The maximum shift of a host atom, maximum atomic spin moment and gap between filled and empty levels below are computed values. We got them with PBEsol in Quantum ESPRESSO 7.5, for 6 point defects in crystals that contain hydrogen.

<table>
<tr><th>crystal</th><th>crystal structure</th><th>defect</th><th>max. shift of a host atom (Å)</th><th>max. spin moment of an atom (μB)</th><th>gap between filled and empty levels (eV)</th></tr>
<tr><td>CsHF2</td><td>I4/mcm</td><td>Cu interstitial, cell of 33 atoms</td><td>1.4</td><td>0.48</td><td>0.773</td></tr>
<tr><td>RbH</td><td>rock salt</td><td>H interstitial, cell of 33 atoms</td><td>1.2</td><td>0.02</td><td>0.484</td></tr>
<tr><td>LaYH6O6</td><td>P-6</td><td>Li interstitial, cell of 29 atoms</td><td>1.3</td><td>0.03</td><td>0.242</td></tr>
<tr><td>Mg3H3N</td><td>Pm-3m</td><td>N vacancy, cell of 55 atoms</td><td>0.0</td><td>0.01</td><td>0.000</td></tr>
<tr><td>NaLi3H8N4</td><td>I-4</td><td>Li vacancy (4-fold site), cell of 31 atoms</td><td>0.4</td><td>0.04</td><td>0.000</td></tr>
<tr><td>FeH2SO5</td><td>C2/c</td><td>H interstitial, cell of 37 atoms</td><td>0.4</td><td>3.19</td><td>0.000</td></tr>
</table>

Now compare the maximum shift of a host atom with the gap between filled and empty levels. A larger maximum shift of a host atom mostly comes with a larger gap between filled and empty levels. The trend isn't perfect. Compare the Li interstitial in LaYH6O6 with the H interstitial in RbH. Maximum shift of a host atom: 1.3 Å and 1.2 Å. Gap between filled and empty levels: 0.242 eV and 0.484 eV. So the Li interstitial in LaYH6O6 has the larger maximum shift of a host atom, but its gap between filled and empty levels is smaller.